The effective electron mass, formation energy, effective hole mass and band gap given below for 9 crystals of space group Cm were obtained from r2SCAN+rVV10 calculations performed with VASP.

```
crystal,electron mass (mₑ),formation energy (eV/atom),hole mass (mₑ),band gap (eV)
WMo3Te5S3,0.6,-0.51,1.878,0.6
Sn8Te5S3,0.2,-0.35,0.425,0.6
Mo4Te4Se3S,0.6,-0.54,1.556,0.7
HfSn2Se3S3,0.7,-0.87,0.507,0.7
Mo4Te3S5,0.7,-0.75,1.103,0.7
YSc4GaN6,0.3,-1.84,0.561,0.8
Zn4Te3S,0.2,-0.60,0.287,1.1
Y3Sc2In3N8,0.4,-1.34,0.558,1.6
Mg2ZnCdSeS3,0.2,-1.24,0.547,2.6
```

The formation energy ranges from -1.84 eV/atom for YSc4GaN6 to -0.35 eV/atom for Sn8Te5S3. The formation energy and the band gap are inversely correlated in this set: a higher formation energy is mostly accompanied by a smaller band gap. The trend does not hold for Zn4Te3S and HfSn2Se3S3. The formation energy is higher for Zn4Te3S (-0.60 eV/atom) than for HfSn2Se3S3 (-0.87 eV/atom), but the band gap of Zn4Te3S, 1.1 eV, is larger than the 0.7 eV of HfSn2Se3S3.